We consider 9 lithium vacancies. Their maximum shift of a host atom, density of states near the Fermi level, outward shift of the neighbours and defect formation energy were computed in GPAW 26.7.0 at the PBE level and are listed below.

```
crystal     crystal structure                                               defect  max. shift of a host atom (Å)  DOS within 0.4 eV of the Fermi level (states/eV per atom)  mean outward shift of neighbours (Å)  defect formation energy (eV)
SrLi4                P6_3/mmc         Li vacancy (next to 12 Li), cell of 29 atoms                          0.317                                                      0.641                                 −0.08                         0.338
Li                        bcc                         Li vacancy, cell of 53 atoms                          0.194                                                      0.486                                 −0.19                         0.563
Li2ZnSi3                 P3m1          Li vacancy (10-fold site), cell of 23 atoms                          0.119                                                      0.164                                 −0.04                         0.811
LiAl2Ir               Heusler                         Li vacancy, cell of 31 atoms                          0.101                                                      0.394                                 −0.10                         0.637
Li2Zn                     R3m           Li vacancy (site 1 of 2), cell of 26 atoms                          0.095                                                      0.389                                 −0.03                         0.556
Li3In                  I4/mmm           Li vacancy (site 2 of 2), cell of 31 atoms                          0.067                                                      0.406                                 −0.05                         0.933
Li4Fe3MoP4               Amm2  Li vacancy (next to 4 Fe and 5 P), cell of 23 atoms                          0.053                                                      0.537                                 −0.01                         1.589
LiYGa4                  P-6m2                         Li vacancy, cell of 35 atoms                          0.041                                                      0.119                                 −0.02                         0.878
LiBe2             cubic Laves                         Li vacancy, cell of 47 atoms                          0.034                                                      0.272                                  0.00                         2.244
```

Of all entries, the Li vacancy in LiBe2 has the highest defect formation energy (2.244 eV). At the other end stands the Li vacancy in SrLi4, with 0.338 eV. Crystals with a larger maximum shift of a host atom tend to have a lower defect formation energy. The rule is not strict. Compare the Li vacancy in Li2ZnSi3 and the Li vacancy in Li2Zn. The maximum shift of a host atom of the Li vacancy in Li2ZnSi3 is larger, at 0.119 Å against 0.095 Å. Yet its defect formation energy is higher: 0.811 eV against 0.556 eV. Each defect is neutral. Its energy is stated for atoms exchanged with the pure elements.